# Lattice thermal conductivity at 300 K and Young's modulus of crystals of space group Imm2: calculated values

The table lists the lattice thermal conductivity at 300 K and Young's modulus of 7 crystals of space group Imm2, as calculated with PBEsol in the unnamed code.

\begin{tabular}{lrr}
\hline
crystal & lattice thermal conductivity at 300 K (W/(m K)) & Young's modulus (GPa) \\
\hline
Cd3TeSeS & 4 & 41 \\
In5Sb2As3 & 9 & 62 \\
In5SbAs4 & 11 & 65 \\
In5As4P & 21 & 71 \\
GaIn4Sb2P3 & 8 & 71 \\
GaIn4As2P3 & 17 & 83 \\
Ga5SbAs4 & 19 & 99 \\
\hline
\end{tabular}

The highest Young's modulus in the table is found for Ga5SbAs4 (99 GPa), the lowest for Cd3TeSeS (41 GPa). Crystals with a higher lattice thermal conductivity at 300 K tend to have a higher Young's modulus as well.

One exception is given by In5SbAs4, whose lattice thermal conductivity at 300 K (11 W/(m K)) is higher than that of GaIn4Sb2P3 (8 W/(m K)) while its Young's modulus (65 GPa) is lower than that of GaIn4Sb2P3 (71 GPa). The 3 crystals that contain gallium have a mean Young's modulus of 84 GPa. For the others, the mean is 60 GPa.